Calculated longitudinal speed of sound, elastic constant C12, lattice parameter a and shear modulus of crystals of space group Fm-3m that contain oxygen

The following data cover 7 crystals of space group Fm-3m that contain oxygen. Their longitudinal speed of sound, elastic constant C12, lattice parameter a and shear modulus were calculated with PBEsol, using GPAW.

```json
[
  {"crystal": "Ba2YBiO6", "longitudinal speed of sound (km/s)": 5.66, "C12 (GPa)": 64, "a (Å)": 8.5665, "shear modulus (GPa)": 74},
  {"crystal": "Ba2YNbO6", "longitudinal speed of sound (km/s)": 6.50, "C12 (GPa)": 74, "a (Å)": 8.4094, "shear modulus (GPa)": 84},
  {"crystal": "Ba2CaMoO6", "longitudinal speed of sound (km/s)": 6.04, "C12 (GPa)": 63, "a (Å)": 8.3516, "shear modulus (GPa)": 66},
  {"crystal": "Sr2SnPbO6", "longitudinal speed of sound (km/s)": 5.76, "C12 (GPa)": 70, "a (Å)": 8.2744, "shear modulus (GPa)": 71},
  {"crystal": "Ba2ZnTeO6", "longitudinal speed of sound (km/s)": 5.54, "C12 (GPa)": 108, "a (Å)": 8.1151, "shear modulus (GPa)": 62},
  {"crystal": "Ba2WMoO6", "longitudinal speed of sound (km/s)": 6.21, "C12 (GPa)": 111, "a (Å)": 8.0511, "shear modulus (GPa)": 97},
  {"crystal": "NbAlPb2O6", "longitudinal speed of sound (km/s)": 5.98, "C12 (GPa)": 132, "a (Å)": 7.8228, "shear modulus (GPa)": 96}
]
```

On the whole, a larger lattice parameter a goes with a lower elastic constant C12. One departure from the tendency involves Ba2YBiO6 and Ba2CaMoO6. Although Ba2YBiO6 has the larger lattice parameter a of the two, at 8.5665 Å against 8.3516 Å, its elastic constant C12 of 64 GPa is higher than the 63 GPa of Ba2CaMoO6. Of the crystals listed, Ba2YBiO6 has the largest lattice parameter a (8.5665 Å) and NbAlPb2O6 the smallest lattice parameter a (7.8228 Å).

The calculations do not indicate whether all the crystals can be prepared, and some have so far existed only on paper.